This table covers 8 crystals of three elements. Their minimum optical phonon frequency and mean nearest-neighbour distance were calculated in VASP at the revPBE+D3(BJ) level.

| crystal | min. optical phonon at Γ (cm⁻¹) | mean nearest-neighbour distance (Å) |
|---|---|---|
| BaCa3O (Pm-3m) | -144.45 | 2.8555 |
| In2TeSe (R3m) | 35.96 | 2.7518 |
| Li2BrCl (P3m1) | 55.33 | 2.3646 |
| Al3Sb2As (Imm2) | 60.44 | 2.5176 |
| Ca3GeO (Pm-3m) | 102.69 | 2.5254 |
| MgSnN2 (R3m) | 115.49 | 2.0441 |
| Ca3SnO (Pm-3m) | 124.29 | 2.5836 |
| SiGeO4 (Cmmm) | 169.80 | 1.8139 |

The highest minimum optical phonon frequency in the table belongs to SiGeO4 (169.80 cm⁻¹), the lowest to BaCa3O (-144.45 cm⁻¹). As the mean nearest-neighbour distance rises, the minimum optical phonon frequency mostly drops, though not in every case. Ca3SnO runs against this trend: its mean nearest-neighbour distance is larger than that of Li2BrCl (2.5836 Å against 2.3646 Å), yet its minimum optical phonon frequency, at 124.29 cm⁻¹, is higher than the 55.33 cm⁻¹ of Li2BrCl. Imaginary phonon frequencies appear in the table as negative numbers. Their presence means this form of the structure is not stable.